All 6 crystals that contain germanium in the table were calculated in GPAW 26.7.0 with r2SCAN, and the Fermi velocity and density of states near the Fermi level given are the resulting values. The crystal structures were relaxed beforehand with rev-vdW-DF2.

| crystal | structure | mean Fermi velocity (×10⁵ m/s) | DOS within 0.2 eV of the Fermi level (states/eV per atom) |
|---|---|---|---|
| WGe2 | I4/mmm | 4.7 | 0.23 |
| GeSe2 | CdI2 type | 3.0 | 0.18 |
| GePbC2 | P3m1 | 5.4 | 0.24 |
| VGeSnC | P3m1 | 6.1 | 0.48 |
| SiGe2C | P3m1 | 6.9 | 0.38 |
| TaGeSnC | P3m1 | 6.6 | 0.46 |

The density of states near the Fermi level is highest for VGeSnC and lowest for GeSe2, at 0.48 states/eV per atom and 0.18 states/eV per atom respectively. On the whole, crystals with a higher density of states near the Fermi level also have a higher Fermi velocity, though the trend is not strict. This does not hold for VGeSnC and SiGe2C. The density of states near the Fermi level of VGeSnC is higher (0.48 states/eV per atom against 0.38 states/eV per atom), but its Fermi velocity of 6.1 ×10⁵ m/s is lower than the 6.9 ×10⁵ m/s of SiGe2C.